### Calculated lattice parameter a, density of states near the Fermi level and density for crystals of space group P3m1 that contain lead

Calculated with r2SCAN+rVV10 in VASP 6.6.1: lattice parameter a, density of states near the Fermi level and density for 7 crystals of space group P3m1 that contain lead. The mean atomic mass column comes from the formula, not from the calculations.

| crystal | mean atomic mass (u) | a (Å) | DOS within 0.2 eV of the Fermi level (states/eV per atom) | density (g/cm³) |
|---|---|---|---|---|
| Si3Ge2PbC2 | 57.6 | 3.1785 | 0.150 | 5.8 |
| SiPb3C2 | 112.3 | 3.3281 | 0.260 | 9.2 |
| Ge5PbC2 | 74.3 | 3.8396 | 0.331 | 6.1 |
| WPbSe2S2 | 102.2 | 3.5932 | 0.334 | 7.5 |
| GePb | 139.9 | 3.9551 | 0.342 | 8.5 |
| Ge2SnPbTe5 | 123.2 | 4.2403 | 0.389 | 6.8 |
| SnPb | 163.0 | 4.3061 | 0.415 | 8.4 |

Lattice parameter a spans from 3.1785 Å for Si3Ge2PbC2 to 4.3061 Å for SnPb. A larger lattice parameter a generally goes with a higher density of states near the Fermi level here, though not in every case. Ge5PbC2 and WPbSe2S2 go against this: Ge5PbC2 has the larger lattice parameter a (3.8396 Å against 3.5932 Å) but the lower density of states near the Fermi level (0.331 states/eV per atom against 0.334 states/eV per atom).